The surface energy and maximum atomic spin moment shown below were computed for 7 films with (100) faces using PBEsol in VASP 6.6.1.

```
crystal        crystal structure    film  surface energy (J/m²)  max. spin moment of an atom (μB)
Mn2Fe2Co(100)               C2/m   5.7 Å                    3.3                              3.01
CoCuAg2(100)                Ama2   6.5 Å                    1.3                              1.65
VO2(100)                P4_2/mnm   9.1 Å                    0.7                              1.34
Co5Ru(100)                  C2/m   6.1 Å                    2.7                              1.75
MnFeGe2(100)                P2_1   4.6 Å                    1.5                              2.66
FeNi4Pd2(100)               C2/m   8.5 Å                    2.2                              2.96
CoRh(100)                   C2/m  16.6 Å                    2.4                              1.85
```

The highest surface energy in the table belongs to Mn2Fe2Co(100) (3.3 J/m²), and the lowest to VO2(100) (0.7 J/m²). In most cases, a crystal with a higher surface energy than another also has a larger maximum atomic spin moment. Among the departures from this tendency is Co5Ru(100). Its surface energy of 2.7 J/m² exceeds the 1.5 J/m² of MnFeGe2(100), whereas its maximum atomic spin moment (1.75 μB) is smaller than the 2.66 μB found for MnFeGe2(100). The mean surface energy is 2.4 J/m² among the 4 crystals that contain cobalt and 1.5 J/m² among the remaining ones.